We calculated the outward shift of the neighbours, maximum shift of a host atom and defect formation energy of 14 point defects in crystals that contain tin with SevenNet-0 in SevenNet 0.13.0, and the table collects the results.

| crystal | crystal structure | defect | mean outward shift of neighbours (Å) | max. shift of a host atom (Å) | defect formation energy (eV) |
|---|---|---|---|---|---|
| SiGe2Sn | P-4m2 | Ge-on-Sn antisite, cell of 32 atoms | -0.12 | 0.1 | -0.099 |
| ScAgSn | P-62m | Sn vacancy (next to 6 Ag and 3 Sc), cell of 26 atoms | -0.34 | 0.7 | 1.152 |
| Be2SiSnN4 | I-4 | Sn vacancy, cell of 31 atoms | 0.52 | 0.6 | 4.431 |
| Hf4Si2GeSnO16 | P-4m2 | O vacancy (site 1 of 4), cell of 23 atoms | -0.26 | 0.3 | 5.912 |
| SnO | – | Sn vacancy, sheet, cell of 35 atoms | 0.29 | 0.3 | -1.008 |
| Cs2SnI6 | Fm-3m | Cs vacancy, cell of 35 atoms | 0.05 | 0.1 | 3.415 |
| SnPb2S3 | P-3m1 | Sn-on-S antisite (next to 6 Pb), cell of 24 atoms | 0.05 | 0.1 | 1.948 |
| SnSiO4 | P-42_1m | O vacancy (3-fold site), cell of 23 atoms | 0.02 | 0.6 | 4.201 |
| TiSn3SeS7 | – | Sn vacancy (next to 5 S and 1 Se), sheet, cell of 35 atoms | 0.00 | 1.1 | 2.928 |
| GeSnO4 | P2/c | O vacancy (next to 1 Ge and 2 Sn), cell of 23 atoms | -0.02 | 0.3 | 4.268 |
| Si5Ge2SnC4 | P3m1 | Si-on-Ge antisite (3-fold site), cell of 36 atoms | -0.05 | 0.1 | 0.177 |
| HfSn3O8 | Pmmm | O vacancy (site 4 of 4), cell of 23 atoms | -0.02 | 0.1 | 4.550 |
| Si3Ge5Sn2 | Imm2 | Si vacancy (site 1 of 2), cell of 29 atoms | -0.32 | 0.4 | 1.058 |
| Ag12Sn3Sb | Pmm2 | Sn vacancy (site 1 of 3), cell of 31 atoms | -0.07 | 0.1 | 1.035 |

Knowing the defect formation energy of a crystal in this table says little about its maximum shift of a host atom. Of all entries, the O vacancy in Hf4Si2GeSnO16 has the highest defect formation energy (5.912 eV) and the Sn vacancy in SnO has the lowest (-1.008 eV). Only neutral defects appear, and their energies are taken relative to the pure elements.